### Calculated mean nearest-neighbour distance, density of states near the Fermi level and density of crystals of space group Pmmm

Calculations with PBEsol in GPAW provide the mean nearest-neighbour distance, density of states near the Fermi level and density of the 9 crystals of space group Pmmm shown in the table below. Unlike the other quantities, the mean atomic mass is not calculated but derived from the chemical formula.

```
crystal    mean nearest-neighbour distance (Å)  mean atomic mass (u)  DOS within 0.2 eV of the Fermi level (states/eV per atom)  density (g/cm³)
ZnSnB4                                   2.036                    38                                                        0.2             6.04
TiTa2VC4                                 2.165                    64                                                        0.4            10.28
Zr2TiNbN4                                2.197                    47                                                        0.4             7.25
Al3CuPtRh                                2.467                    74                                                        0.4             7.64
HfTaV2Si4                                2.535                    72                                                        0.6             8.16
TiNbSiGe                                 2.581                    60                                                        0.6             6.47
HfTiSiGe                                 2.630                    82                                                        0.5             8.30
Ag3Pt3Si2                                2.681                   121                                                        0.5            13.23
Ti2SiSn                                  2.736                    61                                                        0.7             6.06
```

The density of states near the Fermi level and the mean nearest-neighbour distance rise together in most cases, though not in every pair of crystals. HfTaV2Si4 departs from this trend. Its density of states near the Fermi level is higher than that of HfTiSiGe (0.6 states/eV per atom against 0.5 states/eV per atom), yet its mean nearest-neighbour distance is smaller (2.535 Å against 2.630 Å). The comparison of TiNbSiGe with Ag3Pt3Si2 likewise departs from the trend. Here TiNbSiGe exhibits the higher density of states near the Fermi level (0.6 states/eV per atom versus 0.5 states/eV per atom), yet its mean nearest-neighbour distance of 2.581 Å is smaller than the 2.681 Å found for Ag3Pt3Si2. Within this set, the largest mean nearest-neighbour distance belongs to Ti2SiSn (2.736 Å), while the smallest mean nearest-neighbour distance is found for ZnSnB4 (2.036 Å).